**Computed Debye temperature, Poisson's ratio and bulk modulus for crystals of space group Imm2**

For 8 crystals of space group Imm2, Debye temperature, Poisson's ratio and bulk modulus were calculated with PBE, using VASP 6.6.1. The results are tabulated below.

```
crystal   elastic Debye temperature (K)  Poisson's ratio  bulk modulus (GPa)
Cd3Te2Se                            164            0.339               38.25
AlNiCu                              379            0.359              147.23
B3SbP2                              737            0.145              136.64
Al3SbP2                             412            0.259               69.14
Ga2InP3                             371            0.245               69.77
Al3PN2                              738            0.255              139.08
Ga3SbP2                             346            0.228               63.03
SiSn                                281            0.263               50.62
```

Bulk modulus and Debye temperature tend to rise together: where bulk modulus is higher, Debye temperature is usually higher. AlNiCu and B3SbP2 go against this tendency. AlNiCu has the higher bulk modulus (147.23 GPa against 136.64 GPa), yet its Debye temperature is lower: 379 K against 737 K. Down the group, bulk modulus falls at each step: B3SbP2 136.64 GPa, Al3SbP2 69.14 GPa, Ga3SbP2 63.03 GPa. Mean bulk modulus: 118.48 GPa for the 3 crystals that contain aluminium, 71.66 GPa for the rest.